The table below lists the ionisation energy, electron affinity and minimum direct gap of 8 films that contain silicon, calculated with LAK in VASP. Before these calculations, the structures were relaxed with a different method, r2SCAN.

```
crystal	crystal structure	film	ionisation energy (eV)	electron affinity (eV)	minimum direct gap (eV)
SiO2(0001)	P3_221	5.5 Å	8.62	4.38	4.3
SiGeO4(010)	Pc	21.2 Å	8.35	4.87	3.5
SnSiO4(100)	P-42_1m	9.1 Å	7.76	4.94	2.8
MgSiN2(010)	Pna2_1	16.2 Å	5.71	2.11	3.8
BeSiAs2(110)	I-42d	7.5 Å	5.54	4.64	1.4
Si5Ge(100)	Imm2	3.9 Å, H-capped	5.31	2.67	2.6
Si3Sn(100)	C2/m	13.2 Å, H-capped	4.87	3.45	1.4
Si2Ge3Sn(010)	Imm2	6.1 Å, H-capped	4.38	2.97	1.5
```

On the whole, the ionisation energy follows the minimum direct gap: where the minimum direct gap is larger, the ionisation energy is usually higher too. An exception is Si2Ge3Sn(010): its minimum direct gap (1.5 eV) is larger than that of BeSiAs2(110) (1.4 eV), yet its ionisation energy (4.38 eV) is lower than that of BeSiAs2(110) (5.54 eV). Of the crystals listed, 3 contain oxygen. Their mean minimum direct gap is 3.5 eV, while the others have a mean of 2.1 eV.